Mean nearest-neighbour distance, formation energy and density for a set of crystals of space group P-6m2

This entry covers 16 crystals of space group P-6m2. Their mean nearest-neighbour distance, formation energy and density were calculated with PBEsol, using GPAW 26.7.0. The column of mean atomic mass comes from the formula, not from the calculations. Whether each of these crystals can be made is not shown by the calculations. Some are known only in theory.

\begin{tabular}{lrrrr}
\hline
crystal & mean nearest-neighbour distance (Å) & formation energy (eV/atom) & density (g/cm³) & mean atomic mass (u) \\
\hline
ZrTi3N4 & 2.1413 & -1.7864 & 6.08 & 36.4 \\
ZrCrN2 & 2.1072 & -0.9215 & 7.17 & 42.8 \\
Ca3VAs2C & 2.5654 & -0.2583 & 3.65 & 47.6 \\
ZnSnN2 & 2.0926 & 0.1751 & 6.92 & 53.0 \\
V2W3N5 & 2.1199 & -0.7675 & 12.70 & 72.3 \\
Pd3Si2 & 2.4826 & -0.4164 & 8.18 & 75.1 \\
In2Ni3Ag & 2.5672 & -0.0566 & 8.73 & 85.6 \\
V2SbTe & 2.7219 & -0.0974 & 7.27 & 87.8 \\
Cs2MgCdBr6 & 2.9172 & -1.6175 & 4.46 & 88.2 \\
TiPd4Ge & 2.5582 & -0.4840 & 10.24 & 91.0 \\
Ta6AlSiC4 & 2.2800 & -0.6202 & 12.77 & 99.1 \\
ScHf4AlN2 & 2.4397 & -1.0541 & 10.31 & 101.7 \\
CuPd2Bi & 2.6332 & 0.0259 & 10.70 & 121.3 \\
BaLu2Ti & 3.1338 & 0.3285 & 7.91 & 133.8 \\
Hf2V & 2.7962 & 0.2123 & 11.96 & 136.0 \\
Pt8SiGe3 & 2.5245 & -0.3205 & 16.41 & 150.6 \\
\hline
\end{tabular}

The highest density here is 16.41 g/cm³, for Pt8SiGe3. The lowest is 3.65 g/cm³, for Ca3VAs2C. The mean atomic mass and the density tend to rise together. Some crystals do not follow this. BaLu2Ti has a higher mean atomic mass than V2W3N5, at 133.8 u against 72.3 u. Yet its density is lower, at 7.91 g/cm³ against 12.70 g/cm³. More room per atom explains why BaLu2Ti is less dense than V2W3N5. The volume per atom is 28.1 Å³ for BaLu2Ti and 9.5 Å³ for V2W3N5. This difference outweighs the heavier atoms of BaLu2Ti. Density depends on nothing but these two quantities.